**Elastic constant C12, elastic constant C11 and maximum zone-centre phonon frequency without LO shift across a set of crystals that contain indium**

We start from 10 crystals that contain indium. For each of them the table gives the elastic constant C12, elastic constant C11 and maximum zone-centre phonon frequency without LO shift, calculated at the PET-OMat-S level with UPET.

```
crystal        structure  C12 (GPa)  C11 (GPa)  max. phonon at Γ, no LO shift (cm⁻¹)
In4Sb3P            P-43m       32.7      59.49                                   258
In2Au       antifluorite       36.3      74.91                                   114
Hf2InS3            P-3m1       37.6     108.13                                   370
In4CuPd             I422       56.0      88.52                                   177
InCu2Ag3           P-6m2       72.8     114.01                                   193
In2Ag3Au3          P-6m2       78.6     109.35                                   147
InCuAu      half-Heusler       80.0      69.78                                   142
ScIn5N6             P31m       91.3     198.50                                   567
Sc4AlIn2N7           R3m      117.4     361.58                                   637
YGaIn2O6           P-6m2      143.9     208.65                                   653
```

The maximum zone-centre phonon frequency without LO shift is highest for YGaIn2O6, at 653 cm⁻¹, and lowest for In2Au, at 114 cm⁻¹. Compare the elastic constant C11 with the maximum zone-centre phonon frequency without LO shift: where one is higher, the other is usually higher too. The tendency does not hold for In2Ag3Au3 and In4Sb3P. The elastic constant C11 of In2Ag3Au3 is higher, 109.35 GPa against 59.49 GPa, but its maximum zone-centre phonon frequency without LO shift, 147 cm⁻¹, is lower than that of In4Sb3P, 258 cm⁻¹. Although Hf2InS3 and In2Ag3Au3 agree closely in elastic constant C11 (108.13 GPa and 109.35 GPa), the maximum zone-centre phonon frequency without LO shift of Hf2InS3 is 370 cm⁻¹ and that of In2Ag3Au3 is 147 cm⁻¹.